Point defects in crystals that contain tantalum: defect formation energy, maximum shift of a host atom and outward shift of the neighbours

For 12 point defects in crystals that contain tantalum, the defect formation energy, maximum shift of a host atom and outward shift of the neighbours given here were computed with PBE+D3(BJ), using VASP 6.6.1.

| crystal | crystal structure | defect | defect formation energy (eV) | max. shift of a host atom (Å) | mean outward shift of neighbours (Å) |
|---|---|---|---|---|---|
| TaPt3Se7S | P3m1 | S-on-Se antisite (site 5 of 7), cell of 36 atoms | −0.58 | 0.311 | −0.28 |
| TaSbSe2S2 | P-6m2 | S-on-Se antisite, cell of 24 atoms | −0.49 | 0.087 | −0.08 |
| TaMo3Te2S6 | P-6m2 | Te vacancy, cell of 35 atoms | 1.72 | 0.084 | −0.07 |
| TaSnS4 | P2/m | Sn-on-Ta antisite, cell of 24 atoms | 1.84 | 0.199 | 0.11 |
| TaNb3S8 | P2/m | S vacancy (site 1 of 4), cell of 23 atoms | 3.11 | 0.308 | 0.28 |
| TaMoSeS3 | P3m1 | S vacancy (site 3 of 3), cell of 23 atoms | 3.17 | 0.335 | 0.15 |
| TaWTeS3 | P3m1 | W vacancy, cell of 23 atoms | 3.27 | 0.247 | −0.11 |
| TaW2MoSe8 | Pmm2 | Se-on-W antisite (site 1 of 2), cell of 24 atoms | 3.64 | 0.151 | 0.12 |
| Ta2PdS6 | C2/m | Pd-on-Ta antisite, cell of 27 atoms | 4.41 | 0.326 | 0.04 |
| TaMoTe2S2 | P-6m2 | Te-on-Ta antisite, cell of 24 atoms | 4.66 | 0.152 | 0.15 |
| TaNbMo2S8 | P-6m2 | S-on-Mo antisite, cell of 36 atoms | 5.37 | 0.126 | 0.07 |
| Ti3TaSe8 | P-3m1 | Ti vacancy (site 1 of 2), cell of 35 atoms | 5.75 | 0.126 | −0.09 |

Plotted against each other, the maximum shift of a host atom and the outward shift of the neighbours of these crystals scatter without a clear trend. The maximum shift of a host atom ranges from 0.084 Å for the Te vacancy in TaMo3Te2S6 to 0.335 Å for the S vacancy in TaMoSeS3. These are neutral defects, and each energy refers to exchanging atoms with the pure elements.